Table of band gaps for crystals of space group P6_3/mmc

I calculated the band gaps of 11 crystals of space group P6_3/mmc with HSE06, using VASP 6.6.1, and put the results in the table below. The structures were relaxed beforehand with PBE, not with the method used for these values. The mean atomic mass isn't a calculated result. It follows directly from the formula.

| crystal | mean atomic mass (u) | band gap (eV) |
|---|---|---|
| NiHI | 62.2 | 0.0 |
| SrAgAs | 90.1 | 0.3 |
| BaAgAs | 106.7 | 0.6 |
| NaLiTe2 | 71.3 | 0.6 |
| Si | 28.1 | 1.0 |
| Na2O | 20.7 | 2.9 |
| GaInO3 | 46.5 | 2.9 |
| SrTiO3 | 36.7 | 3.2 |
| LaScO3 | 46.4 | 4.9 |
| LiAlO2 | 16.5 | 5.5 |
| NaCl | 29.2 | 6.1 |

I get the largest band gap for NaCl, 6.1 eV, and the smallest band gap for NiHI, 0.0 eV. In general, the band gap goes down as the mean atomic mass goes up. Where the mean atomic mass is higher, the band gap tends to be smaller. One case that doesn't fit is LaScO3 compared with Si. The mean atomic mass of LaScO3 is 46.4 u and that of Si is 28.1 u, but the band gap of LaScO3 (4.9 eV) is larger than the 1.0 eV of Si. The 5 crystals that contain oxygen have a mean band gap of 3.9 eV, the others one of 1.4 eV.